On the band gap and mean nearest-neighbour distance of sheets that contain selenium

The band gap and mean nearest-neighbour distance of 16 sheets that contain selenium were calculated with PBE by means of GPAW 26.7.0. The values are reported in the table below.

```
crystal	band gap (eV)	mean nearest-neighbour distance (Å)
GePbSe2S2	0.00	2.557
In4Te2Se3S	0.00	2.756
TaMoSe2S2	0.00	2.477
Hf4Te3Se5	0.00	2.734
NbSnSe3S	0.00	2.554
GaAsTeSe2	0.24	2.672
Al3GaIn4Te4Se4	0.42	2.642
ZrSe2	0.49	2.701
GeSn3Se4S4	0.61	2.574
InSnBiSe4	0.67	2.871
Ge5Sn3Se5S3	0.83	2.559
ScSnSbSe4	0.87	2.813
Pt4Te2SeS5	0.96	2.455
Pt2SnSe6	1.05	2.550
ScBiTe2Se	1.06	2.934
Mo4Te4Se3S	1.26	2.566
```

No clear relation between the mean nearest-neighbour distance and the band gap can be discerned in this table. Although NbSnSe3S and Mo4Te4Se3S hardly differ in the mean nearest-neighbour distance, at 2.554 Å and 2.566 Å, a clear difference is seen in the band gap, at 0.00 eV and 1.26 eV.